For 12 crystals that contain sulfur, we report the band gap, effective electron mass and effective hole mass as obtained from calculations with PBEsol, run in VASP 6.6.1.

```
crystal,structure,band gap (eV),electron mass (mₑ),hole mass (mₑ)
AlInCdTe2S2,C2,1.1,0.18,0.295
Mg5HgTe3Se2S,Cm,1.3,0.15,0.384
Zn6Cd6Te2SeS9,P31m,0.6,0.12,0.276
Zn5Se4S,R3m,1.3,0.11,0.250
MgCd3Se2S2,R3m,0.8,0.11,0.281
Be2Cd5S7,R3m,1.3,0.18,0.432
MnAg2GeS4,I-42m,0.3,0.14,0.667
SrS2,I4/mmm,1.4,0.48,0.804
Mg6Cd2Se3S5,P3m1,1.3,0.21,0.432
MgCd7Se2S6,P3m1,0.8,0.11,0.344
ZnHgSiSe2S2,C2,1.0,0.17,0.351
MgS3,P-42_1m,1.7,0.37,0.668
```

A larger effective hole mass mostly goes together with a larger effective electron mass in this set, with some exceptions. One departure from this trend is MnAg2GeS4: its effective hole mass of 0.667 mₑ is larger than that of AlInCdTe2S2 (0.295 mₑ), yet its effective electron mass, 0.14 mₑ, is smaller than the 0.18 mₑ of AlInCdTe2S2. Averaged over the 7 crystals that contain selenium, the effective electron mass is 0.14 mₑ. For the remaining crystals the mean is 0.27 mₑ. MnAg2GeS4 and MgS3 have nearly the same effective hole mass, 0.667 mₑ and 0.668 mₑ, but clearly different effective electron masses, 0.14 mₑ and 0.37 mₑ.

Whether every crystal in this set can be made is not something these calculations reveal, and some of the structures exist only on paper.